Calculated gap between filled and empty levels and maximum atomic spin moment for nitrogen vacancies

Calculations with PBEsol in GPAW gave the gap between filled and empty levels and maximum atomic spin moment of the 12 nitrogen vacancies listed here.

| crystal | crystal structure | defect | gap between filled and empty levels (eV) | max. spin moment of an atom (μB) |
|---|---|---|---|---|
| BN | Cmc2_1 | N vacancy, −3% biaxial strain in the (10-10) plane, cell of 31 atoms | 0.5 | 0.09 |
| AlBN2 | P3m1 | N vacancy (1-fold site), cell of 35 atoms | 0.5 | 0.10 |
| Zr3Si3N8 | R3 | N vacancy (next to 1 Si), cell of 27 atoms | 0.3 | 0.19 |
| SiGeN2O | Cm | N vacancy (next to 2 Ge and 1 Si), cell of 29 atoms | 0.3 | 0.12 |
| AlN | wurtzite | N vacancy, cell of 47 atoms | 0.2 | 0.10 |
| Si2GeN4 | Cc | N vacancy (site 3 of 4), cell of 27 atoms | 0.1 | 0.20 |
| Si5GeN8 | I-4 | N vacancy (next to 3 Si), cell of 27 atoms | 0.0 | 0.17 |
| MgSiN2 | I-42d | N vacancy, cell of 31 atoms | 0.0 | 0.11 |
| Y2AlN3 | R3 | N vacancy (next to 1 Al and 3 Y), cell of 23 atoms | 0.0 | 0.07 |
| Sr2BBrN2 | R-3m | N vacancy, cell of 23 atoms | 0.0 | 0.04 |
| Mg2GeSnN4 | Pc | N vacancy (site 2 of 4), cell of 31 atoms | 0.0 | 0.11 |
| Si3N4 | P31c | N vacancy (site 4 of 4), cell of 27 atoms | 0.0 | 0.11 |

- The N vacancy in Si2GeN4 had the largest maximum atomic spin moment in the table (0.20 μB), and the N vacancy in Sr2BBrN2 had the smallest maximum atomic spin moment (0.04 μB).
- The gap between filled and empty levels showed no clear dependence on maximum atomic spin moment across the table.
- Averaged over the 6 crystals that contain silicon, the maximum atomic spin moment was 0.15 μB. For the remaining crystals the mean was 0.09 μB.